# Densities of states near the Fermi level of crystals that contain nickel

The values below are calculated, not measured. They give the densities of states near the Fermi level of 13 crystals that contain nickel, from AM05 runs in Quantum ESPRESSO 7.5. The atomic positions and cells had been relaxed with r2SCAN before these runs. Unlike the other columns, the mean atomic mass follows directly from the formula.

| crystal | structure | DOS within 0.2 eV of the Fermi level (states/eV per atom) | mean atomic mass (u) |
|---|---|---|---|
| Fe2CoNi3Pt2 | Pmmm | 0.715 | 92.11 |
| InNi2Cu | F-43m | 0.598 | 73.94 |
| Zr2NiPtSi4 | Pm | 0.550 | 68.57 |
| Ni3CuAg2Sn2 | Pmm2 | 0.526 | 86.60 |
| In2Ni3Bi2 | C2/m | 0.502 | 117.67 |
| AlNi | Cmcm | 0.424 | 42.84 |
| Ni3PtSi4 | R3 | 0.385 | 60.44 |
| NiPdSi2 | P2_1 | 0.295 | 55.32 |
| NiB | Cmcm | 0.289 | 34.75 |
| NiIr2Si6 | I4/mmm | 0.271 | 67.96 |
| NiPd2RuSi4 | Pm | 0.244 | 60.62 |
| Co2NiSi6 | I4/mmm | 0.242 | 38.34 |
| La2NiSnO6 | P4/mmm | 0.168 | 55.12 |

The mean atomic mass and the density of states near the Fermi level tend to rise together. A higher mean atomic mass usually comes with a higher density of states near the Fermi level. AlNi and NiIr2Si6 are a counterexample. With 67.96 u against 42.84 u, NiIr2Si6 has the higher mean atomic mass. But its density of states near the Fermi level is lower: 0.271 states/eV per atom, against 0.424 states/eV per atom for AlNi. Compare Zr2NiPtSi4 with NiIr2Si6. Their mean atomic mass is close, 68.57 u and 67.96 u. But the density of states near the Fermi level is 0.550 states/eV per atom for Zr2NiPtSi4 and 0.271 states/eV per atom for NiIr2Si6.